For 14 crystals of two elements, the density and volume per atom were calculated in the unnamed code at the r2SCAN level and are listed below.

| crystal | density (g/cm³) | volume per atom (Å³) |
|---|---|---|
| InCl2 (Pnna) | 3.24 | 31.75 |
| In2Se3 (I4_1md) | 4.50 | 34.43 |
| SrTe (rock salt) | 4.74 | 37.69 |
| Y4Se3 (R-3m) | 5.43 | 25.90 |
| Ag3P (R-3m) | 5.50 | 26.78 |
| PaBr4 (I4_1/amd) | 5.69 | 32.17 |
| AlAg (P2_1/m) | 6.65 | 16.83 |
| Ag2Cl (CdI2 type) | 7.16 | 19.43 |
| MoB2 (I4_1/amd) | 7.51 | 8.67 |
| SrPd2 (cubic Laves) | 8.23 | 20.20 |
| GaAg3 (R-3m) | 9.65 | 16.93 |
| PtGe2 (fluorite) | 10.38 | 18.14 |
| Ta5Nb (R-3m) | 14.88 | 18.55 |
| CdPt3 (Cu3Au type) | 18.03 | 16.05 |

Crystals with a larger volume per atom mostly have a lower density, though not in every case. One exception: Ta5Nb has the larger volume per atom (18.55 Å³ against 8.67 Å³ for MoB2), yet its density (14.88 g/cm³) is higher than that of MoB2 (7.51 g/cm³). Why is Ta5Nb denser than MoB2 when its volume per atom is larger? Its atoms weigh more on average, 166.3 u against 39.2 u, and that accounts for it. Likewise, SrPd2 shows a larger volume per atom than AlAg (20.20 Å³ vs. 16.83 Å³), while its density is higher (8.23 g/cm³ vs. 6.65 g/cm³). SrPd2 is denser than AlAg even though it has the larger volume per atom. The reason is that its atoms are heavier on average: 100.2 u against 67.4 u. Volume per atom ranges from 8.67 Å³ for MoB2 up to 37.69 Å³ for SrTe.